For each of 7 films with (110) faces, we calculated the minimum direct gap, surface energy, electron affinity and ionisation energy with optB88-vdW, using CP2K 2026.2.

```json
[
  {"crystal": "CdO(110)", "crystal structure": "zinc blende", "film": "9.1 Å", "minimum direct gap (eV)": 0.5, "surface energy (J/m²)": 0.945, "electron affinity (eV)": 5.368, "ionisation energy (eV)": 5.89},
  {"crystal": "Ta2O5(110)", "crystal structure": "Cmmm", "film": "11.1 Å", "minimum direct gap (eV)": 2.8, "surface energy (J/m²)": 0.870, "electron affinity (eV)": 4.299, "ionisation energy (eV)": 6.73},
  {"crystal": "SnS(110)", "crystal structure": "Pnma", "film": "7.6 Å", "minimum direct gap (eV)": 1.2, "surface energy (J/m²)": 0.512, "electron affinity (eV)": 4.046, "ionisation energy (eV)": 5.21},
  {"crystal": "YIrC2(110)", "crystal structure": "Amm2", "film": "8.5 Å", "minimum direct gap (eV)": 0.4, "surface energy (J/m²)": 1.517, "electron affinity (eV)": 3.655, "ionisation energy (eV)": 3.93},
  {"crystal": "ZnSnAs2(110)", "crystal structure": "I-42d", "film": "8.3 Å", "minimum direct gap (eV)": 0.7, "surface energy (J/m²)": 0.680, "electron affinity (eV)": 4.374, "ionisation energy (eV)": 4.91},
  {"crystal": "SnS2(110)", "crystal structure": "Pa-3", "film": "4.5 Å", "minimum direct gap (eV)": 1.6, "surface energy (J/m²)": 0.071, "electron affinity (eV)": 4.581, "ionisation energy (eV)": 6.15},
  {"crystal": "PtI2(110)", "crystal structure": "P2_1/c", "film": "10.3 Å", "minimum direct gap (eV)": 0.5, "surface energy (J/m²)": 0.340, "electron affinity (eV)": 5.080, "ionisation energy (eV)": 5.56}
]
```

The minimum direct gap ranges from 0.4 eV for YIrC2(110) to 2.8 eV for Ta2O5(110). In this set, a higher ionisation energy generally comes with a larger minimum direct gap, although the relation is not strict. The rule does not hold for every pair. Although CdO(110) has the higher ionisation energy (5.89 eV, compared with 5.21 eV for SnS(110)), its minimum direct gap of 0.5 eV is smaller than the 1.2 eV of SnS(110).